# Results for crystals that contain calcium: band gaps

The band gaps in the following table are calculated values. They were obtained with RPBE in SIESTA 5.4.2 for 10 crystals that contain calcium. The crystal structures were relaxed beforehand with PBE, a different method from the one used for these calculations. The mean atomic mass follows from the formula of each crystal, so it is not a calculated result.

```
crystal     structure  mean atomic mass (u)  band gap (eV)
Ca2PbF6         P-3m1                 44.59            5.0
Ca2ScTaO6        I4/m                 40.21            3.6
Ca2LaTaO6        I4/m                 49.60            3.5
Ca4ZnO5          I4/m                 30.57            3.3
Ca2TiSiO6       Fm-3m                 25.21            2.4
CaSe        rock salt                 59.52            2.3
CaTaFePbO6      F-43m                 58.01            0.4
Ca2TiNbO6      P4/mmm                 31.69            0.0
BaCaTiNbO6       P4mm                 41.42            0.0
Ca2NbBiO6      P4/mmm                 47.80            0.0
```

Averaged over the 3 crystals that contain niobium, the band gap comes to 0.0 eV. The other crystals average 2.9 eV. The band gap and the mean atomic mass vary here without any evident relation to each other.